Calculated values of the surface energy and net spin moment per atom are presented for 11 films that contain iron. The calculations were carried out with SIESTA 5.4.2 at the PBE level.

```
crystal         crystal structure    film  surface energy (J/m²)  net moment per atom (μB)
FeNiB2(010)                  Amm2   5.8 Å                  3.075                       0.4
TaFeN2(11-20)               P-6m2   5.9 Å                  1.677                       0.5
NaFeF3(110)                  Cmcm   6.0 Å                  0.472                       0.8
Fe4B3(001)                   C2/c  11.2 Å                  3.481                       1.0
FeNi2(100)                 I4/mmm   5.0 Å                  2.718                       1.4
Fe2NiO3(001)               I4/mmm  13.0 Å                  0.409                       1.7
Fe2NiPt(110)                 Pmmm   8.6 Å                  2.100                       1.7
Fe4CoNi2(0001)               R-3m  17.2 Å                  2.467                       2.1
Fe2CoPd(110)               P4/mmm   3.9 Å                  2.190                       2.1
Fe3Co2Pd(100)                Cmmm   6.0 Å                  2.213                       2.1
FeCo(11-20)                  R-3m   6.4 Å                  2.734                       2.2
```

FeCo(11-20) shows the largest net spin moment per atom of the set (2.2 μB). At the other end lies FeNiB2(010), with 0.4 μB. The data provide no clear evidence of a correlation between the net spin moment per atom and the surface energy. The 4 crystals that contain cobalt have a mean net spin moment per atom of 2.1 μB, compared with 1.1 μB for the remainder.